**Computed ionisation energy, electron affinity and minimum direct gap for a set of films that contain oxygen**

CP2K 2026.2 calculations at the PBE+D4 level supplied the ionisation energy, electron affinity and minimum direct gap of the 7 films that contain oxygen collected here. All geometries had first been relaxed with PBE, a different method from the one used here.

| crystal | crystal structure | film | ionisation energy (eV) | electron affinity (eV) | minimum direct gap (eV) |
|---|---|---|---|---|---|
| MgO(001) | rock salt | 17.0 Å | 5.2 | 1.4 | 3.8 |
| LuInO3(100) | C2/m | 5.8 Å | 6.0 | 3.9 | 2.2 |
| Ga2O3(100) | C2/m | 12.1 Å | 7.1 | 5.2 | 2.0 |
| ZnO(10-10) | wurtzite | 11.4 Å | 5.9 | 5.0 | 0.9 |
| BiSbO4(010) | Cmmm | 14.9 Å | 6.1 | 5.0 | 1.4 |
| ZnCdO2(11-20) | P3m1 | 5.2 Å | 5.8 | 4.7 | 1.2 |
| AlGaO3(0001) | R-3 | 4.5 Å | 6.0 | 3.3 | 2.7 |

Crystals with a larger electron affinity tend to have a smaller minimum direct gap. One pair that goes against it is Ga2O3(100) and ZnCdO2(11-20). Although Ga2O3(100) has the larger electron affinity, 5.2 eV compared with 4.7 eV, its minimum direct gap of 2.0 eV is larger than the 1.2 eV of ZnCdO2(11-20). At the top stands Ga2O3(100), whose electron affinity of 5.2 eV is the largest in the table. At the other end lies MgO(001), at 1.4 eV.